Point defects in crystals that contain indium: outward shift of the neighbours and defect formation energy

Each row of the table is one of 8 point defects in crystals that contain indium. The columns hold outward shift of the neighbours and defect formation energy. These were obtained from calculations with SevenNet-0 in SevenNet 0.13.0.

```
crystal     crystal structure                                               defect  mean outward shift of neighbours (Å)  defect formation energy (eV)
Sc5In2N7                 C2/m           Sc vacancy (site 2 of 3), cell of 41 atoms                                  0.17                           6.3
Sc2AlInO6                  R3                         In vacancy, cell of 39 atoms                                  0.14                           7.2
Al2InAs2P                Imm2   Al-on-As antisite (next to 4 Al), cell of 30 atoms                                  0.11                           2.3
GaInCu2O4               P-3m1  O vacancy (next to 1 Cu and 3 Ga), cell of 31 atoms                                  0.04                           4.0
Al3In2N5                 R-3m            N vacancy (site 1 of 3), cell of 39 atoms                                  0.03                           2.3
AlGaIn2O6                  R3    Ga-on-In antisite (site 1 of 2), cell of 40 atoms                                 -0.12                          -0.8
Ga2InP3                  P3m1           P vacancy (next to 4 Ga), cell of 23 atoms                                 -0.12                           2.4
AlGa2In2P5                R3m            P vacancy (site 5 of 5), cell of 29 atoms                                 -0.25                           2.3
```

The outward shift of the neighbours and the defect formation energy mostly rise together. Where the outward shift of the neighbours is larger, the defect formation energy is usually higher too. The Al-on-As antisite in Al2InAs2P and the P vacancy in Ga2InP3 are an example of an exception. Although the outward shift of the neighbours of the Al-on-As antisite in Al2InAs2P is larger, at 0.11 Å against -0.12 Å, its defect formation energy is lower, at 2.3 eV against 2.4 eV. Of all crystals in the table, the Sc vacancy in Sc5In2N7 has the largest outward shift of the neighbours, with 0.17 Å. The P vacancy in AlGa2In2P5 has the smallest, with -0.25 Å.

The defects considered here are neutral. Atoms removed or added are exchanged with the pure elements.